**Calculated formation energy, density and mean nearest-neighbour distance of crystals of space group Immm**

For 12 crystals of space group Immm, the table lists the formation energy, density and mean nearest-neighbour distance as computed with PBEsol. I ran all calculations in CP2K 2026.2.

| crystal | formation energy (eV/atom) | density (g/cm³) | mean nearest-neighbour distance (Å) |
|---|---|---|---|
| AlSb | 0.052 | 5.29 | 2.8540 |
| PtRu3 | 0.416 | 14.40 | 2.5617 |
| Y2TaAs3O | −1.314 | 6.80 | 2.4609 |
| Y2TaP3O | −1.483 | 5.74 | 2.3895 |
| SrCd2O3 | −1.573 | 6.68 | 2.2857 |
| La2TaN3O | −1.946 | 8.38 | 2.1411 |
| Y2TaN3O | −1.947 | 7.43 | 2.0530 |
| HfVSn2O8 | −2.245 | 6.93 | 1.9918 |
| Hf2SiSnO8 | −2.813 | 7.77 | 1.9166 |
| SiGeSn2O8 | −1.742 | 6.04 | 1.8771 |
| SiGe2SnO8 | −1.813 | 5.78 | 1.8657 |
| Si2GeSnO8 | −2.061 | 5.45 | 1.8370 |

Crystals with a higher formation energy tend to have a larger mean nearest-neighbour distance as well. An exception is found for SiGeSn2O8 and Y2TaN3O: the formation energy of SiGeSn2O8 is higher (−1.742 eV/atom against −1.947 eV/atom), yet its mean nearest-neighbour distance is smaller (1.8771 Å against 2.0530 Å). Down the group, the formation energy grows at each step: Y2TaN3O −1.947 eV/atom, Y2TaP3O −1.483 eV/atom, Y2TaAs3O −1.314 eV/atom.